## Computed ionisation energy and band gap of films with (100) faces

This entry records ionisation energy and band gap of 13 films with (100) faces. The values were calculated with PBE+D4, using CP2K. These calculations used structures relaxed previously with PBEsol.

```
crystal         crystal structure    film  ionisation energy (eV)  band gap (eV)
Ga2O3(100)                   C2/m  17.9 Å                    7.02            2.2
CsSrBr3(100)                 Pnma   8.4 Å                    6.50            4.2
MgH2(100)                  rutile  20.1 Å                    6.26            3.2
Zn3SeS2(100)                 Imm2   3.9 Å                    5.98            2.8
Al5As3P2(100)                Imm2   4.0 Å                    5.96            2.1
CsCNO(100)                   Pnma  11.7 Å                    5.77            4.4
In3AsP2(100)                I-4m2   4.2 Å                    5.27            1.7
Cd3Hg2Te5(100)              I-4m2   6.9 Å                    5.00            1.3
AlGa4As5(100)                 I-4  13.5 Å                    4.91            0.8
In5Sb2As3(100)              I-4m2   4.4 Å                    4.75            1.0
CsAg3S2(100)                 C2/m  21.9 Å                    3.96            0.5
Sr4Sb2O(100)               I4/mmm   4.9 Å                    2.99            0.9
Ca4P2O(100)                I4/mmm   8.9 Å                    2.89            0.9
```

Where the ionisation energy was higher, the band gap was mostly larger too. The comparison of Ga2O3(100) with CsCNO(100) ran the other way. With 7.02 eV against 5.77 eV, Ga2O3(100) had the higher ionisation energy, yet its band gap of 2.2 eV was smaller than the 4.4 eV of CsCNO(100). A further case was recorded for CsAg3S2(100) and Ca4P2O(100). Of the two, CsAg3S2(100) had the higher ionisation energy, at 3.96 eV against 2.89 eV. Its band gap, however, was smaller: 0.5 eV for CsAg3S2(100) against 0.9 eV for Ca4P2O(100). At the top of the range in ionisation energy stood Ga2O3(100) with 7.02 eV, and at the bottom Ca4P2O(100) with 2.89 eV.